# Point defects in crystals that contain germanium compared by gap between filled and empty levels and maximum atomic spin moment

For this comparison I took 9 point defects in crystals that contain germanium and calculated their gap between filled and empty levels and maximum atomic spin moment with PBEsol, using CP2K 2026.2. Before these calculations, I had relaxed the crystal structures with r2SCAN.

```
crystal	crystal structure	defect	gap between filled and empty levels (eV)	max. spin moment of an atom (μB)
SiGe3O8	C2	Ge vacancy (site 2 of 2), cell of 23 atoms	1.28	0.98
GeSn3O8	Pmmm	N-doped, cell of 24 atoms	0.69	0.93
SiGeO4	C222_1	N-doped, cell of 24 atoms	0.97	0.93
HfGeO4	I4_1/a	N-doped, cell of 24 atoms	0.93	0.85
ZnCdSiGeO6	R3	Cu-doped, cell of 40 atoms	0.00	0.65
TlGeI3	Cmcm	Ge-on-I antisite (site 2 of 2), cell of 30 atoms	0.18	0.41
BaGeB2O6	R-3	Ga-doped, cell of 70 atoms	0.00	0.09
In2Ge2O7	Fd-3m	Ga-doped, cell of 44 atoms	0.00	0.07
RuGe	CsCl type	Pt-doped, cell of 32 atoms	0.00	0.00
```

The maximum atomic spin moments range from 0.00 μB for Pt-doped RuGe up to 0.98 μB for the Ge vacancy in SiGe3O8. Crystals with a larger maximum atomic spin moment mostly turn out to have a larger gap between filled and empty levels as well. N-doped GeSn3O8 and N-doped HfGeO4 break the pattern. With 0.93 μB, N-doped GeSn3O8 has the larger maximum atomic spin moment (against 0.85 μB for N-doped HfGeO4), while its gap between filled and empty levels of 0.69 eV is smaller than the 0.93 eV of N-doped HfGeO4. If I separate the 3 crystals that contain silicon from the others, their mean maximum atomic spin moment comes to 0.85 μB, compared with 0.39 μB.